The table lists the Young's modulus and bulk modulus of 16 crystals of three elements, as calculated with SevenNet-0 in SevenNet. The mean atomic mass is included for reference and follows from the formula rather than from the calculations.

```
crystal          structure  Young's modulus (GPa)  mean atomic mass (u)  bulk modulus (GPa)
WMo3C4                Pmm2                  364.4                    65                 361
TaW3Mo2               Amm2                   95.1                   154                 276
VGeO4              P-42_1m                  211.7                    31                 210
TiGeO3    cubic perovskite                  233.6                    34                 207
ZrSi5C6               P3m1                  193.3                    25                 201
NbCo10Mo               R-3                  147.3                    65                 194
Al2CoRh            Heusler                  121.1                    54                 189
Ni2SiGe               P2_1                   62.8                    55                 158
YGaO3                  R3c                  159.9                    41                 130
MgTiO3                C2/c                  127.3                    24                 105
TiSi3Ge4             P-43m                   33.8                    53                  79
Zn5PbSe6              P3m1                   38.1                    84                  50
Mg3Se2S              I-4m2                   47.9                    44                  48
LaGaIn               P-6m2                   14.6                   108                  48
Ba3InO               Pm-3m                   40.6                   109                  42
Sr4BiSb               I4mm                   24.9                   114                  23
```

The bulk modulus ranges from 23 GPa for Sr4BiSb to 361 GPa for WMo3C4. Where the Young's modulus is higher, the bulk modulus is mostly higher too. This tendency is not followed by YGaO3 and TaW3Mo2. Although YGaO3 has the higher Young's modulus (159.9 GPa, compared with 95.1 GPa for TaW3Mo2), its bulk modulus of 130 GPa is lower than the 276 GPa of TaW3Mo2. Among the crystals, 3 contain molybdenum. Their mean bulk modulus is 277 GPa, against 115 GPa for the remainder.